# Computed change in volume per atom, maximum atomic spin moment and distance to the site's neighbours for point defects in crystals that contain sulfur

For 12 point defects in crystals that contain sulfur, we calculate the change in volume per atom, maximum atomic spin moment and distance to the site's neighbours with PBE, running the calculations in VASP, and collect the results in the table below.

| crystal | crystal structure | defect | change in volume (%) | max. spin moment of an atom (μB) | mean distance to neighbours (Å) |
|---|---|---|---|---|---|
| CdNiS2 | P3m1 | 25% Ga | −3.2 | 0.844 | 2.3188 |
| OsS2 | Pa-3 | 12.5% Ta | 2.9 | 0.482 | 2.4536 |
| NiS | rock salt | Cu-doped, cell of 28 atoms | 0.6 | 0.372 | 2.4725 |
| Na6Sn2S7 | C2/c | In-doped, cell of 30 atoms | −0.7 | 0.166 | 2.4785 |
| Ba2SnS4 | P2_1/c | As-doped, cell of 28 atoms | 0.3 | 0.321 | 2.6086 |
| Mg2SeS | P3m1 | As-doped, cell of 32 atoms | 1.4 | 0.297 | 2.6131 |
| LiScS2 | P3m1 | As-doped, cell of 36 atoms | 0.0 | 0.294 | 2.6287 |
| CdSbS2Cl | Pnma | 25% Se | 0.2 | 0.465 | 2.7095 |
| S | P3_221 | I-doped, cell of 27 atoms | 3.4 | 0.178 | 2.7389 |
| Ca2CdHgS4 | P3m1 | As-doped, cell of 32 atoms | 1.0 | 0.336 | 2.7561 |
| EuS | rock salt | 12.5% Sb | 5.1 | 6.558 | 3.0458 |
| KBiS2 | R-3m | Sb-doped, cell of 28 atoms | 2.5 | 0.177 | 3.2011 |

The maximum atomic spin moment ranges from 0.166 μB for In-doped Na6Sn2S7 up to 6.558 μB for EuS with 12.5% Sb. Knowing the maximum atomic spin moment of a crystal here tells us little about its distance to the site's neighbours.